For 6 crystals that contain tin, we calculated the Poisson's ratio, density, Debye temperature and electronic permittivity with r2SCAN, using the unnamed plane-wave code. The results are collected in the table below.

```
crystal    structure  Poisson's ratio  density (g/cm³)  elastic Debye temperature (K)  electronic relative permittivity
Sr4GeSnO8       C2/m            0.255            5.741                            502                              3.69
Mg2SnS3         Immm            0.264            3.600                            399                              9.43
ZnSnO3           R3c            0.311            6.858                            521                              4.33
Ge2SnN4        I-42d            0.288            6.117                            520                              5.84
CsRbSnCl6      F-43m            0.266            3.305                            155                              2.73
BaZr2SnO6       Pmm2            0.292            6.012                            442                              4.91
```

- At the top end of the Debye temperature values sits ZnSnO3 with 521 K. At the bottom end is CsRbSnCl6 with 155 K.
- Broadly, where the Debye temperature is higher, the density is higher too.
- Sr4GeSnO8 and BaZr2SnO6 run against this pattern. Sr4GeSnO8 has the higher Debye temperature (502 K vs. 442 K), and still its density, 5.741 g/cm³, is lower than the 6.012 g/cm³ found for BaZr2SnO6.
- Of the crystals listed, 3 contain oxygen. Their Debye temperature averages 488 K, against 358 K for the remaining ones.